## Maximum zone-centre phonon frequency without LO shift and volume per atom of selected crystals that contain antimony

The maximum zone-centre phonon frequency without LO shift and volume per atom of 11 crystals that contain antimony were calculated with PBE+D3(BJ), using VASP 6.6.1, and are collected in the table. The mean atomic mass column is obtained from the formula, not from the calculations.

```
crystal,structure,mean atomic mass (u),"max. phonon at Γ, no LO shift (cm⁻¹)",volume per atom (Å³)
Sb2Se,P4/nmm,107.5,148,25.4
BiSbI6,P312,136.5,151,41.4
SnBi2Sb2Te7,P-3m1,139.4,164,32.3
Sb2TeSe2,R-3m,105.8,192,27.9
GaInSb2,P-4m2,107.0,202,31.9
Zn2SbI,P3m1,94.9,208,30.9
Sb2AsBr2Cl,Pmn2_1,85.6,219,27.6
InAlSb2,R3m,96.3,311,31.9
AlGaSbAs,P3m1,73.3,327,25.7
Sb2S3,Pnma,67.9,328,23.4
SbAsP2,P1,64.7,337,21.2
```

The extremes of volume per atom are BiSbI6 with 41.4 Å³ and SbAsP2 with 21.2 Å³. There is a general tendency for the mean atomic mass to increase with the volume per atom. The tendency does not hold for Zn2SbI and Sb2Se. Although Zn2SbI has the larger volume per atom of the two (30.9 Å³, 25.4 Å³), its mean atomic mass of 94.9 u is lower than the 107.5 u of Sb2Se. For the 3 crystals that contain arsenic, the mean volume per atom is 24.8 Å³. The remaining crystals give 30.6 Å³.